**Calculated elastic constant C33, longitudinal speed of sound and lattice parameter c of crystals of space group I-42d that contain sulfur**

The table below lists the elastic constant C33, longitudinal speed of sound and lattice parameter c of 6 crystals of space group I-42d that contain sulfur, all calculated with PBE in GPAW.

```
crystal	C33 (GPa)	longitudinal speed of sound (km/s)	c (Å)
LiBS2	84.23	7.4	8.246
SiS2	46.23	4.8	8.727
LiAlS2	63.29	6.2	10.276
LiGaS2	63.46	5.1	10.453
LiInS2	55.58	4.3	11.302
YCuS2	82.83	4.3	12.137
```

Crystals with a larger lattice parameter c tend to have a lower longitudinal speed of sound, although the trend is not without exceptions. An exception is found in LiAlS2 and SiS2, where the crystal with the larger lattice parameter c, LiAlS2 (10.276 Å against 8.727 Å), has the higher longitudinal speed of sound, 6.2 km/s against 4.8 km/s.